### Crystals of two elements and their volume per atom and density of states near the Fermi level

Here you find calculated volume per atom and density of states near the Fermi level for 21 crystals of two elements. The method is MS-B86bl, and the program is VASP.

```
crystal,structure,volume per atom (Å³),DOS within 0.2 eV of the Fermi level (states/eV per atom)
Zr3Ag,I4/mmm,21.2,1.18
Zr3Sn,I4/mmm,22.4,0.98
PtRu3,Cu3Au type,13.8,0.94
Zr3In,I4/mmm,22.4,0.91
MgZr3,I4/mmm,22.5,0.80
Co3Pt,Cu3Au type,12.2,0.69
AuPt,R-3m,15.9,0.61
TiB,Cmcm,10.7,0.49
IrO2,rutile,10.8,0.49
YGe,Cmcm,22.7,0.48
PtSn2,Pnnm,23.0,0.47
Ti3Cu4,I4/mmm,13.8,0.40
InAs,NiAs type,23.4,0.39
In2Cu,I4/mcm,19.5,0.38
WAs2,C2/m,16.8,0.37
TiSi2,Fddd,14.1,0.35
PtGe2,Pnnm,17.5,0.35
PtSi2,Pnnm,15.8,0.30
HfGe,Cmcm,17.9,0.30
PtSn4,Ccce,23.7,0.30
HfP,P6_3/mmc,17.9,0.25
```

PtSn4 has the largest volume per atom in the table, with 23.7 Å³. TiB has the smallest volume per atom, with 10.7 Å³. Volume per atom and density of states near the Fermi level seem unrelated in this set of crystals. Neither follows the other in a clear way. For Zr3Sn and YGe, the volume per atom is close: 22.4 Å³ versus 22.7 Å³. The density of states near the Fermi level is not close: 0.98 states/eV per atom versus 0.48 states/eV per atom. Of the crystals listed, 3 contain titanium. Their volume per atom averages 12.9 Å³, against 18.9 Å³ for the others. In the series PtSi2 15.8 Å³, PtGe2 17.5 Å³, PtSn2 23.0 Å³, one element is replaced by the next one down its group. Each time, the volume per atom increases.